**Comparing crystals that contain oxygen by band gap, bulk modulus and density**

For 21 crystals that contain oxygen we calculated the band gap, bulk modulus and density with r2SCAN+D3(BJ) in the unnamed code, and the results are in the table below.

```
crystal      structure  band gap (eV)  bulk modulus (GPa)  density (g/cm³)
LaYI2O2           Imma           4.07               32.96              5.6
CaMgH4O4          C2/m           4.87               49.62              2.4
MgZnH4O4          C2/m           3.77               63.65              3.3
Mg2TiSiO6           R3           3.95              198.40              3.9
YIO             P4/nmm           3.91               35.75              5.4
Sc3ZnGaCdO8        R3m           3.33              166.87              5.1
Sc3Zn2GaO8        R-3m           3.67              173.85              4.8
BaSrZn2S2O2       Amm2           2.77               73.09              5.1
Mg2HfSiO6           R3           5.70              173.74              5.9
SiO2         CdI2 type           7.30              100.00              3.6
LaIO            P4/nmm           3.76               31.14              5.9
Y2O3              Ia-3           4.71              151.70              5.1
AlInCu2O4        P-3m1           1.06              161.17              5.9
BaSrHfTiO6        Pmm2           3.01              160.49              6.8
ScZnGaO4          Imma           3.40              180.34              5.3
La2AlGaO6         C2/m           4.39              198.34              7.0
Sc2ZnO4         spinel           3.69              168.38              4.4
ZrGeO4            Cmmm           2.01              233.89              5.7
Na2TaNbO6           R3           4.80               93.08              5.5
ScGaAu2O4        P-3m1           0.63              165.35              9.3
Ba2TaAlO6        Fm-3m           4.15              182.21              7.6
```

We see no clear connection between the bulk modulus and the density here. ZrGeO4 comes out with the highest bulk modulus, at 233.89 GPa, while LaIO has the lowest bulk modulus, at 31.14 GPa. Calculations like these don't tell us whether all of these crystals can actually be made, and some of them exist only on paper.